## Table of entropy at 298 K, heat capacity at 300 K and density for crystals with the fluorite structure

We calculated the entropy at 298 K, heat capacity at 300 K and density of 14 crystals with the fluorite structure with LDA. The calculations were run in Quantum ESPRESSO. The results are in the table.

```
crystal  entropy at 298 K (J/(K·mol of atoms))  isobaric heat capacity at 300 K (J/(K·mol of atoms))  density (g/cm³)
VH2                                       8.77                                                     9            4.978
NbH2                                     11.16                                                    10            6.948
ScH2                                      9.18                                                    10            3.035
LaH2                                     15.78                                                    13            5.447
CaH2                                     11.68                                                    13            1.881
CoSi2                                    20.04                                                    21            5.211
CaF2                                     21.64                                                    22            3.434
CdF2                                     26.57                                                    23            6.678
SrF2                                     25.98                                                    23            4.593
BaF2                                     30.36                                                    24            5.194
HgF2                                     32.52                                                    24            9.723
CaCl2                                    33.60                                                    25            2.663
SrCl2                                    36.32                                                    25            3.351
BaCl2                                    39.20                                                    25            3.799
```

We see no clear link between the density and the heat capacity at 300 K here. Of all the crystals, HgF2 has the highest density (9.723 g/cm³). CaH2 has the lowest density (1.881 g/cm³).

With LDA, volumes usually come out slightly too small. As a result, densities are slightly too high.